### A comparison of band gap and mean nearest-neighbour distance across crystals that contain yttrium

For 10 crystals that contain yttrium, the band gap and mean nearest-neighbour distance were calculated with WC using SIESTA 5.4.2, and the results are gathered in the following table.

<table>
<tr><th>crystal</th><th>band gap (eV)</th><th>mean nearest-neighbour distance (Å)</th></tr>
<tr><td>LiYF4 (I4_1/a)</td><td>7.955</td><td>1.9705</td></tr>
<tr><td>YGa6 (Pm-3m)</td><td>0.000</td><td>2.5730</td></tr>
<tr><td>LuYO3 (I4/mcm)</td><td>1.932</td><td>2.1759</td></tr>
<tr><td>Y3GaN4 (R-3m)</td><td>0.605</td><td>2.3457</td></tr>
<tr><td>Y2O3 (R-3c)</td><td>4.385</td><td>2.2282</td></tr>
<tr><td>YGaPt (P-62m)</td><td>0.000</td><td>2.7595</td></tr>
<tr><td>Y2ScAlO6 (R3)</td><td>4.567</td><td>2.0191</td></tr>
<tr><td>YSc2N3 (I4/mmm)</td><td>0.000</td><td>2.2169</td></tr>
<tr><td>YInPt (P-62m)</td><td>0.000</td><td>2.8596</td></tr>
<tr><td>YAlPt (P-62m)</td><td>0.000</td><td>2.7591</td></tr>
</table>

The band gap and the mean nearest-neighbour distance tend to run in opposite directions here: a larger band gap usually goes together with a smaller mean nearest-neighbour distance. An exception can be seen in Y3GaN4 compared with YSc2N3, since Y3GaN4 has a larger band gap (0.605 eV as opposed to 0.000 eV) but a larger mean nearest-neighbour distance (2.3457 Å as opposed to 2.2169 Å). The largest mean nearest-neighbour distance in the table is found for YInPt, namely 2.8596 Å, and the smallest for LiYF4, namely 1.9705 Å. The series YAlPt 2.7591 Å, YGaPt 2.7595 Å, YInPt 2.8596 Å replaces one element by its heavier counterparts in the same group, and with each replacement the mean nearest-neighbour distance increases. Measured band gaps are, as a rule, larger than those calculated with WC.